For 8 crystals of three elements, the maximum atomic spin moments were determined by calculation. The method was r2SCANh and the code was VASP 6.6.1. All structures had been optimised with PBE before the present calculations. The mean atomic mass listed in the table is obtained from the composition alone and not from the calculations.

```
crystal   structure  max. spin moment of an atom (μB)  mean atomic mass (u)
Mn2BiCl       P-6m2                               4.4                    89
Mn4TeSe3       Pmm2                               4.4                    73
MgMnSe2       P-4m2                               4.4                    59
NaMnAs       P4/nmm                               4.1                    51
BaMnO3     P6_3/mmc                               3.0                    48
SrMnO3     P6_3/mmc                               2.9                    38
MgCo2O3        P3m1                               2.7                    32
LiFeF4     I4_1/amd                               4.3                    23
```

A mean maximum atomic spin moment of 2.9 μB is obtained for the 3 crystals that contain oxygen, as opposed to 4.3 μB for the rest of the set. A larger maximum atomic spin moment is, for the most part, accompanied by a higher mean atomic mass. LiFeF4 and BaMnO3 run counter to this tendency. The maximum atomic spin moment of LiFeF4 (4.3 μB) exceeds that of BaMnO3 (3.0 μB), whereas the mean atomic mass of LiFeF4 (23 u) is lower than that of BaMnO3 (48 u).